## Maximum gap near the Fermi level and substitution energy for a set of tin-doped crystals that contain oxygen

Each row of the table below is one of 10 tin-doped crystals that contain oxygen. The columns give the maximum gap near the Fermi level and substitution energy, which we calculated with PBE in the unnamed plane-wave code.

```
crystal,crystal structure,defect,max. gap near the Fermi level (eV),substitution energy (eV)
MgZn3Cd2O6,Cm,"Sn-doped, cell of 36 atoms",0.33,-0.2
Ca2In2O5,Ima2,"Sn-doped, cell of 36 atoms",0.77,0.7
V2MoO8,–,"Sn-doped, sheet, cell of 33 atoms",0.92,5.7
LaBiI2O2,–,"Sn-doped, sheet, cell of 24 atoms",1.38,0.8
AlGaIn2O6,P-6m2,"Sn-doped, cell of 30 atoms",1.39,1.0
MgGa2O4,Imma,"Sn-doped, cell of 56 atoms",2.01,2.2
Sc2Si2O7,C2/m,"Sn-doped, cell of 55 atoms",2.29,6.5
AlGaGeO5,Pc,"Sn-doped, cell of 32 atoms",2.30,2.3
Na3VO4,I-42m,"Sn-doped, cell of 32 atoms",3.36,6.9
LaNbO4,I4_1/a,"Sn-doped, cell of 24 atoms",3.91,6.6
```

When we sorted the crystals by maximum gap near the Fermi level, the substitution energy mostly rose along with it: where the maximum gap near the Fermi level was larger, the substitution energy was usually higher too. The trend breaks for Sn-doped AlGaIn2O6 and Sn-doped V2MoO8. Although the maximum gap near the Fermi level of Sn-doped AlGaIn2O6 is larger (1.39 eV, compared with 0.92 eV for Sn-doped V2MoO8), the substitution energy of Sn-doped AlGaIn2O6 is lower (1.0 eV, compared with 5.7 eV). All defects were treated as neutral, and their energies were given for atoms exchanged with the pure elements.